Table of minimum optical phonon frequency, Grüneisen parameter, linear thermal expansion coefficient at 300 K and heat capacity at 300 K for crystals of two elements

Listed here are 6 crystals of two elements together with their minimum optical phonon frequency, Grüneisen parameter, linear thermal expansion coefficient at 300 K and heat capacity at 300 K, as calculated in VASP 6.6.1 at the LDA level.

```
crystal,min. optical phonon at Γ (cm⁻¹),Grüneisen parameter at 300 K,linear thermal expansion at 300 K (×10⁻⁶/K),isobaric heat capacity at 300 K (J/(K·mol of atoms))
HfIr3 (Cu3Au type),138.14,2.239,6,24.72
HfAl3 (Cu3Au type),202.69,1.673,11,23.09
AlB2 (P6/mmm),301.92,1.636,9,15.97
HfB2 (P6/mmm),457.13,1.367,5,15.95
Na2S (antifluorite),198.47,1.328,23,24.01
Li2S (antifluorite),355.70,1.199,20,20.94
```

There is a broad tendency for the heat capacity at 300 K to fall as the minimum optical phonon frequency rises, with some exceptions. Compare Li2S and AlB2: the minimum optical phonon frequency is higher for Li2S (355.70 cm⁻¹ as opposed to 301.92 cm⁻¹), yet the heat capacity at 300 K of Li2S is higher, at 20.94 J/(K·mol of atoms) against 15.97 J/(K·mol of atoms).